The band gap, electron affinity and ionisation energy of 9 films with (11-20) faces were obtained from PBE calculations performed with Quantum ESPRESSO 7.5 and are collected in the table.

\begin{tabular}{lrrrrr}
\hline
crystal & crystal structure & film & band gap (eV) & electron affinity (eV) & ionisation energy (eV) \\
\hline
Al2PN(11-20) & R3m & 5.2 Å & 0.848 & 4.4 & 5.20 \\
Y2O3(11-20) & P-3m1 & 5.5 Å & 2.118 & 1.7 & 3.84 \\
In4AsP2N(11-20) & R3m & 10.2 Å & 0.436 & 4.6 & 5.02 \\
GeTe(11-20) & R3m & 4.2 Å & 0.527 & 4.1 & 4.60 \\
ZnCdHgS3(11-20) & P3m1 & 6.1 Å & 1.547 & 4.3 & 5.87 \\
SiGe(11-20) & wurtzite & 9.9 Å, H-capped & 1.373 & 3.3 & 4.65 \\
ScInCu2O4(11-20) & P-3m1 & 5.0 Å & 0.452 & 3.9 & 4.39 \\
LiBC(11-20) & P6\_3/mmc & 6.9 Å & 1.084 & 3.4 & 4.47 \\
Cd4Te3Se(11-20) & R3m & 4.6 Å & 1.891 & 3.6 & 5.49 \\
\hline
\end{tabular}

Of all entries, In4AsP2N(11-20) has the largest electron affinity and Y2O3(11-20) the smallest, with 4.6 eV and 1.7 eV respectively. The band gap and the electron affinity are found to change in opposite directions in most cases. Al2PN(11-20) goes against this: its band gap is larger than that of ScInCu2O4(11-20) (0.848 eV against 0.452 eV), yet its electron affinity is larger (4.4 eV against 3.9 eV). An exception is likewise recorded for ZnCdHgS3(11-20) relative to LiBC(11-20). The larger band gap belongs to ZnCdHgS3(11-20), at 1.547 eV against 1.084 eV, yet an electron affinity of 4.3 eV is obtained for ZnCdHgS3(11-20), which is larger than the 3.4 eV of LiBC(11-20).